### Crystals that contain silver: formation energy, net spin moment per atom and volume per atom

Below you'll find formation energy, net spin moment per atom and volume per atom for 9 crystals that contain silver. These are calculated values. I used VASP 6.6.1 with PBE+U.

| crystal | formation energy (eV/atom) | net moment per atom (μB) | volume per atom (Å³) |
|---|---|---|---|
| NbV3Ag2O8 (Cc) | -2.092 | 0.0 | 12.49 |
| Ba5V4AgO15 (R-3m) | -2.689 | 0.0 | 13.63 |
| Cr2Ni5Ag5O12 (C2) | -1.012 | 0.3 | 11.17 |
| Ti2V6AgO13 (P1) | -2.564 | 0.4 | 11.69 |
| ZnCoAgF6 (P-31c) | -2.065 | 0.4 | 12.78 |
| MnAg2Si2O6 (Fdd2) | -2.199 | 0.5 | 14.50 |
| Na3FeAgO3 (Cc) | -1.312 | 0.5 | 16.08 |
| EuAg4C4 (P4_2/n) | 0.589 | 0.8 | 17.36 |
| GdCu5Ag (R-3m) | -0.147 | 1.1 | 15.55 |

The largest volume per atom in the table belongs to EuAg4C4 (17.36 Å³). The smallest belongs to Cr2Ni5Ag5O12 (11.17 Å³). Volume per atom and net spin moment per atom tend to go together. Where the volume per atom is larger, the net spin moment per atom is usually larger too. The trend breaks for Ba5V4AgO15 and Ti2V6AgO13. Their volumes per atom are 13.63 Å³ and 11.69 Å³, their net spin moments per atom 0.0 μB and 0.4 μB. So Ba5V4AgO15 has the larger volume per atom but a smaller net spin moment per atom. The 6 crystals that contain oxygen have a mean volume per atom of 13.26 Å³. The others average 15.23 Å³.